Calculated lattice parameter a and density of crystals of space group P-6 that contain germanium

Listed here are 12 crystals of space group P-6 that contain germanium together with their lattice parameter a and density, each obtained from an r2SCAN calculation in VASP.

```
crystal        a (Å)  density (g/cm³)
Si3Ge3N8      7.8236              4.3
Ti2Co2SiGe    6.0440              6.6
Hf3Ge3N8      8.5106              7.0
Hf3Rh3Si2Ge   6.5113             11.4
Pd3Pt3Si2Ge   6.4784             12.9
La3Ag3Si2Ge   7.3851              7.0
Ti3Co3SiGe2   6.0538              6.9
Zr2Pd12Si3Ge  7.2680              9.9
Hf3Rh3SiGe2   6.5170             11.7
Hf3Co3Si2Ge   6.2664             10.8
Nb3Co3Si2Ge   6.1950              8.0
Zr3Ge3N8      8.5664              4.8
```

For the crystals listed, the lattice parameter a and the density appear to be unrelated in any clear way. Among these crystals, Zr3Ge3N8 has the largest lattice parameter a, at 8.5664 Å, and Ti2Co2SiGe the smallest, at 6.0440 Å.